# Calculated minimum direct gaps of crystals that contain oxygen

The table lists minimum direct gaps for 8 crystals that contain oxygen, calculated with HSE06 in VASP. The geometries are those relaxed beforehand with PBEsol. The mean atomic mass is not a calculated result. It follows from the formula.

| crystal | mean atomic mass (u) | minimum direct gap (eV) |
|---|---|---|
| TiSi3O8 (P3m1) | 21.7 | 6.2 |
| Sc2Ti2O7 (C2/m) | 27.1 | 5.5 |
| LaTiAlGeO6 (F-43m) | 38.2 | 4.3 |
| RbHf2AlO6 (P4/mmm) | 56.5 | 4.2 |
| ZrTiO4 (I4_1md) | 33.8 | 4.1 |
| TiSnPb2O6 (Pmm2) | 67.7 | 3.4 |
| SrSnO2 (P2_1/m) | 59.6 | 2.8 |
| TiPbTeO2 (P4mm) | 82.9 | 1.2 |

As a rule, where the mean atomic mass is higher, the minimum direct gap is smaller. Exceptions exist, among them LaTiAlGeO6 and ZrTiO4. The mean atomic mass of LaTiAlGeO6 is higher (38.2 u versus 33.8 u), while its minimum direct gap is larger (4.3 eV versus 4.1 eV). Of all entries, TiPbTeO2 shows the smallest minimum direct gap, 1.2 eV, and TiSi3O8 the largest minimum direct gap, 6.2 eV. The calculations say nothing about whether all these crystals can be made, and some of them are known only on paper.